## Crystals of space group F-43m: formation energies

Calculated values (PBE, CP2K 2026.2) of the formation energies for 9 crystals of space group F-43m follow. Unlike the other columns, the mean atomic mass needs no calculation beyond the formula.

\begin{tabular}{lrr}
\hline
crystal & mean atomic mass (u) & formation energy (eV/atom) \\
\hline
MgCdCo4O8 & 36 & -1.28 \\
Cr4AlCuS8 & 40 & -0.88 \\
Cr4GaCuS8 & 43 & -0.82 \\
Cr4GaS8 & 41 & -0.81 \\
Cr4InCuS8 & 46 & -0.79 \\
ZnCuRh4O8 & 48 & -0.78 \\
GaAlP2 & 40 & -0.57 \\
CuRh2P2I2 & 84 & -0.16 \\
GeSnPb8C6 & 120 & 1.31 \\
\hline
\end{tabular}

As a rule, a higher mean atomic mass goes with a higher formation energy, though not in every case. Cr4GaCuS8 goes against this: its mean atomic mass is higher than that of GaAlP2 (43 u against 40 u), yet its formation energy is lower (-0.82 eV/atom against -0.57 eV/atom). In the series Cr4AlCuS8 -0.88 eV/atom, Cr4GaCuS8 -0.82 eV/atom, Cr4InCuS8 -0.79 eV/atom, the formation energy increases at every step down the group. Formation energy ranges from -1.28 eV/atom for MgCdCo4O8 to 1.31 eV/atom for GeSnPb8C6.